# Summary of computed density of states near the Fermi level and Fermi velocity for elemental crystals

For 9 elemental crystals, the density of states near the Fermi level and Fermi velocity were calculated with TPSS using VASP 6.6.1. The results are given in the table below.

```
crystal  structure  DOS within 0.2 eV of the Fermi level (states/eV per atom)  mean Fermi velocity (×10⁵ m/s)
Pd        P6_3/mmc                                                      2.174                             2.3
Cr             fcc                                                      1.730                             3.3
Rh          I4/mmm                                                      1.479                             5.3
Na             bcc                                                      0.468                            10.7
Cu             fcc                                                      0.295                            11.1
Au          I4/mmm                                                      0.284                            13.8
Au             bcc                                                      0.284                            14.1
Ag             fcc                                                      0.265                            14.2
In             fcc                                                      0.462                            14.5
```

The density of states near the Fermi level ranged from 0.265 states/eV per atom for Ag to 2.174 states/eV per atom for Pd. Crystals with a higher Fermi velocity generally had a lower density of states near the Fermi level, although the trend was not strict. The trend was broken by In and Au (I4/mmm): although the Fermi velocity was higher for In (14.5 ×10⁵ m/s) than for Au (I4/mmm) (13.8 ×10⁵ m/s), the density of states near the Fermi level of In was higher, at 0.462 states/eV per atom against 0.284 states/eV per atom.